## Table of density and volume per atom for crystals of four elements

Below are density and volume per atom for 10 crystals of four elements. Every value is a calculated result. The calculations used MACE-MPA-0 and were run in MACE.

<table>
<tr><th>crystal</th><th>structure</th><th>density (g/cm³)</th><th>volume per atom (Å³)</th></tr>
<tr><td>Cs2ZnMoF6</td><td>Fm-3m</td><td>3.653</td><td>24.600</td></tr>
<tr><td>KTi2BiO6</td><td>C2/m</td><td>4.337</td><td>16.838</td></tr>
<tr><td>Cu2ZnSnS4</td><td>Pmn2_1</td><td>4.468</td><td>20.413</td></tr>
<tr><td>BaLiCuO2</td><td>P-4m2</td><td>4.793</td><td>16.617</td></tr>
<tr><td>ScNbAl2Sb2</td><td>Amm2</td><td>6.016</td><td>20.028</td></tr>
<tr><td>Sr2ZrHfO6</td><td>P4/mbm</td><td>6.335</td><td>14.180</td></tr>
<tr><td>InNi2SbO6</td><td>R3</td><td>6.528</td><td>11.446</td></tr>
<tr><td>RbYHf2O6</td><td>P4/mmm</td><td>7.518</td><td>13.857</td></tr>
<tr><td>Ga2Fe3Co3Ag2</td><td>P4mm</td><td>8.533</td><td>13.613</td></tr>
<tr><td>HfTiCrN3</td><td>I4mm</td><td>8.717</td><td>10.171</td></tr>
</table>

For Cs2ZnMoF6, the volume per atom is 24.600 Å³. No other crystal in the table reaches this value. At the other end, HfTiCrN3 has the smallest volume per atom, 10.171 Å³. In this table, a larger volume per atom tends to go with a lower density. The tendency has exceptions. Compare Cu2ZnSnS4 with KTi2BiO6. The volume per atom is 20.413 Å³ for Cu2ZnSnS4 and 16.838 Å³ for KTi2BiO6, so it is larger for Cu2ZnSnS4. The density is 4.468 g/cm³ for Cu2ZnSnS4 and 4.337 g/cm³ for KTi2BiO6, which is higher for Cu2ZnSnS4. Although the atoms of Cu2ZnSnS4 take up more room than those of KTi2BiO6, Cu2ZnSnS4 has the higher density. This follows from its heavier atoms, with a mean atomic mass of 54.9 u against 44.0 u. The 3 crystals that contain hafnium have a mean volume per atom of 12.736 Å³. The other crystals have a mean volume per atom of 17.651 Å³.